Point defects in crystals that contain silver: computed distance to the site's neighbours, change in volume per atom and maximum gap near the Fermi level

The distance to the site's neighbours, change in volume per atom and maximum gap near the Fermi level given below were computed for 6 point defects in crystals that contain silver at the LDA level, with CP2K used for all runs.

```
crystal       crystal structure                      defect  mean distance to neighbours (Å)  change in volume (%)  max. gap near the Fermi level (eV)
Cs2AgSbBr6                Fm-3m  Se-doped, cell of 30 atoms                            2.530                  -1.4                               0.440
Ag2BrCl                    R-3m  Pb-doped, cell of 28 atoms                            2.929                   3.1                               0.849
CdAg2SnSe2S2               Fmm2                    12.5% Zn                            2.392                  -0.2                               0.311
CdAg2SnSeS3                  Cm  Zn-doped, cell of 32 atoms                            2.359                  -0.3                               0.336
AlAgTe2                   I-42d  Hg-doped, cell of 32 atoms                            2.775                   1.0                               1.045
GaAgTe2                   I-42d                    6.25% As                            2.457                  -1.6                               0.221
```

The smallest maximum gap near the Fermi level is obtained for GaAgTe2 with 6.25% As (0.221 eV) and the largest maximum gap near the Fermi level for Hg-doped AlAgTe2 (1.045 eV). On the whole, distance to the site's neighbours increases along with maximum gap near the Fermi level: where the maximum gap near the Fermi level is larger, the distance to the site's neighbours is usually larger too. An exception is found for Zn-doped CdAg2SnSeS3 and GaAgTe2 with 6.25% As: Zn-doped CdAg2SnSeS3 has the larger maximum gap near the Fermi level of the two (0.336 eV against 0.221 eV), yet its distance to the site's neighbours is smaller (2.359 Å against 2.457 Å).